Values: density and density of states near the Fermi level of 10 crystals of space group Cm, obtained from LDA calculations run in VASP 6.6.1. Measured volumes are usually slightly larger than those from LDA, so its densities are slightly too high.

```
crystal     density (g/cm³)  DOS within 0.2 eV of the Fermi level (states/eV per atom)
HfWN                   16.0                                                        0.3
Pt3Se4S2                9.7                                                        0.2
Re2SeS3                 8.5                                                        0.3
Cu5Mo                   9.7                                                        0.6
Fe2NiPdPt2             14.4                                                        1.0
Pt5Mo                  19.9                                                        1.0
TiWN                   11.7                                                        0.4
MoSiGe                  7.8                                                        0.1
Al2Ga2AsN3              4.9                                                        0.0
ZrWN                   12.0                                                        0.3
```

The density mostly rises with the density of states near the Fermi level: a higher density of states near the Fermi level tends to come with a higher density. The trend fails for Cu5Mo against HfWN. With the higher density of states near the Fermi level (0.6 states/eV per atom against 0.3 states/eV per atom), Cu5Mo has the lower density (9.7 g/cm³ against 16.0 g/cm³). For the 3 crystals that contain platinum, the density of states near the Fermi level averages 0.7 states/eV per atom. For the others it averages 0.3 states/eV per atom.